Listed below are 10 crystals of the WC type with their elastic constant C13, volume per atom and shear modulus, as computed with PBE in the unnamed code. Values of the mean atomic mass were not calculated but follow from the composition stated in the formula.

```
crystal  C13 (GPa)  mean atomic mass (u)  volume per atom (Å³)  shear modulus (GPa)
VN             125                 32.47                  8.60               259.98
WN             259                 98.92                 10.34               165.26
HfMn            60                116.71                 18.26                29.53
CaEu             4                 96.02                 42.26                 8.20
CrN            149                 33.00                  8.05               231.01
NbN            132                 53.46                 10.94               213.34
CoCu            86                 61.24                 11.50                65.90
NbAs           130                 83.91                 17.72                98.52
ZrTe            80                109.41                 24.25                56.28
TaN            143                 97.48                 10.92               240.25
```

The table shows a tendency for the elastic constant C13 and the volume per atom to vary in opposite directions. NbN departs from this tendency: its elastic constant C13 is higher than that of VN (132 GPa against 125 GPa), yet its volume per atom is larger (10.94 Å³ against 8.60 Å³).